# Computed volume per atom and density for crystals of space group Pmm2

The table lists the volume per atom and density of 11 crystals of space group Pmm2, calculated with r2SCAN+rVV10 in VASP 6.6.1. The mean atomic mass column followed directly from each formula and was not calculated.

```
crystal    volume per atom (Å³)  mean atomic mass (u)  density (g/cm³)
In3Au4Sn                 20.990                   156           12.371
NbMoN2                   10.531                    54            8.549
TaW2MoSe8                21.061                   106            8.386
NbW3Se8                  21.061                   106            8.385
VWMo2Te8                 25.678                   121            7.801
CdHgTeSe                 31.817                   130            6.779
InBSbAs                  22.821                    81            5.863
FeCoPBr                  17.205                    56            5.445
MgGe5O6                  14.287                    40            4.682
AlB3Sb4                  25.510                    68            4.446
GaBPN                    16.376                    31            3.182
```

CdHgTeSe had the largest volume per atom, at 31.817 Å³, and NbMoN2 the smallest, at 10.531 Å³. The volume per atom mostly rose with the mean atomic mass across the table. In3Au4Sn (mean atomic mass 156 u, volume per atom 20.990 Å³) and AlB3Sb4 (mean atomic mass 68 u, volume per atom 25.510 Å³) did not fit: the crystal with the higher mean atomic mass had the smaller volume per atom. The 3 crystals that contain selenium had a mean volume per atom of 24.646 Å³. The others had a mean of 19.175 Å³.